# Comparing band gaps across crystals of space group Cmmm that contain oxygen

Below, the table shows the band gaps of 8 crystals of space group Cmmm that contain oxygen, as we calculate them with HSE03 in the unnamed plane-wave code. We first relax all structures with PBE and then carry out the calculations on them. The formula of each crystal fixes its mean atomic mass, so this column is not a result of the calculations.

\begin{tabular}{lrr}
\hline
crystal & mean atomic mass (u) & band gap (eV) \\
\hline
SiGeO4 & 27.5 & 4.406 \\
MgZnO2 & 30.4 & 3.409 \\
Ba2SrTi3O9 & 43.3 & 2.949 \\
Ge3PbO8 & 46.1 & 1.426 \\
W2MoO9 & 50.6 & 1.002 \\
TaBiSe2O2 & 96.6 & 0.000 \\
BiSbSe2O2 & 86.8 & 0.000 \\
PbC3O8 & 30.9 & 0.000 \\
\hline
\end{tabular}

The band gap and the mean atomic mass mostly move in opposite directions: a larger band gap usually comes with a lower mean atomic mass. Compared with PbC3O8, Ge3PbO8 goes against the trend. It has a larger band gap, 1.426 eV instead of 0.000 eV, and still its mean atomic mass of 46.1 u is higher than the 30.9 u of PbC3O8.